## Calculated maximum atomic spin moment, distance to the site's neighbours and change in volume per atom of iron-doped crystals that contain palladium

Each row of the table is one of 6 iron-doped crystals that contain palladium, and the columns give its maximum atomic spin moment, distance to the site's neighbours and change in volume per atom. The numbers were calculated in the unnamed plane-wave code with r2SCAN.

```json
[
  {"crystal": "InAuPd2Sn", "crystal structure": "P3m1", "defect": "Fe-doped, cell of 30 atoms", "max. spin moment of an atom (μB)": 2.6, "mean distance to neighbours (Å)": 2.7924, "change in volume (%)": -0.5},
  {"crystal": "Cd3Pd", "crystal structure": "Cu3Au type", "defect": "Fe-doped, cell of 32 atoms", "max. spin moment of an atom (μB)": 2.9, "mean distance to neighbours (Å)": 2.9666, "change in volume (%)": 0.0},
  {"crystal": "InPd", "crystal structure": "CsCl type", "defect": "Fe-doped, cell of 32 atoms", "max. spin moment of an atom (μB)": 3.4, "mean distance to neighbours (Å)": 2.7579, "change in volume (%)": -1.2},
  {"crystal": "BaLa2PdO5", "crystal structure": "P4/mbm", "defect": "Fe-doped, cell of 36 atoms", "max. spin moment of an atom (μB)": 3.4, "mean distance to neighbours (Å)": 1.9643, "change in volume (%)": -0.1},
  {"crystal": "NbCuPd6", "crystal structure": "P4/mmm", "defect": "Fe-doped, cell of 32 atoms", "max. spin moment of an atom (μB)": 3.7, "mean distance to neighbours (Å)": 2.7468, "change in volume (%)": 0.2},
  {"crystal": "MnPd", "crystal structure": "CsCl type", "defect": "Fe-doped, cell of 32 atoms", "max. spin moment of an atom (μB)": 4.3, "mean distance to neighbours (Å)": 2.6583, "change in volume (%)": -0.5}
]
```

- Across the table, a larger maximum atomic spin moment tends to go with a smaller distance to the site's neighbours.
- Compare Fe-doped NbCuPd6 with Fe-doped BaLa2PdO5. Although Fe-doped NbCuPd6 has the larger maximum atomic spin moment (3.7 μB, against 3.4 μB), its distance to the site's neighbours of 2.7468 Å is larger than the 1.9643 Å of Fe-doped BaLa2PdO5.
- Fe-doped Cd3Pd has the largest distance to the site's neighbours in the table, at 2.9666 Å. The smallest distance to the site's neighbours belongs to Fe-doped BaLa2PdO5, at 1.9643 Å.